We calculated the volume per atom, band gap and Debye temperature of 17 crystals of two elements with MS2, using GPAW, and the results are collected in the table.

```
crystal     structure  volume per atom (Å³)  band gap (eV)  elastic Debye temperature (K)
NbC         rock salt                11.114           0.00                          781.3
NiO         rock salt                 9.186           0.58                          575.4
CdSe         wurtzite                28.510           0.98                          177.1
PbTe        rock salt                33.299           0.65                          186.3
Mg2Sn    antifluorite                25.761           0.00                          303.8
InP       zinc blende                25.622           1.03                          299.7
CeS         rock salt                22.493           0.00                          332.9
NbMo        CsCl type                16.480           0.00                          395.7
CdTe         wurtzite                34.213           1.06                          158.6
MgO         rock salt                 9.341           5.18                          941.3
GaAs      zinc blende                22.990           0.85                          339.6
AlSb      zinc blende                29.267           1.52                          298.1
ZnO         rock salt                 9.739           0.90                          502.7
GaSb      zinc blende                28.519           0.43                          263.3
Mg2Ge    antifluorite                21.547           0.25                          452.4
LaS         rock salt                25.158           0.00                          309.4
TaC         rock salt                10.996           0.00                          590.7
```

On the whole, crystals with a higher Debye temperature have a smaller volume per atom, though there are exceptions. The tendency does not always hold. For NbC the Debye temperature is 781.3 K, for NiO it is 575.4 K. The volume per atom of NbC is 11.114 Å³, which is larger than the 9.186 Å³ of NiO. Another case runs against the tendency. AlSb has a higher Debye temperature than CdSe, 298.1 K compared with 177.1 K, but its volume per atom of 29.267 Å³ is larger than the 28.510 Å³ found for CdSe. The Debye temperature spans from 158.6 K for CdTe up to 941.3 K for MgO.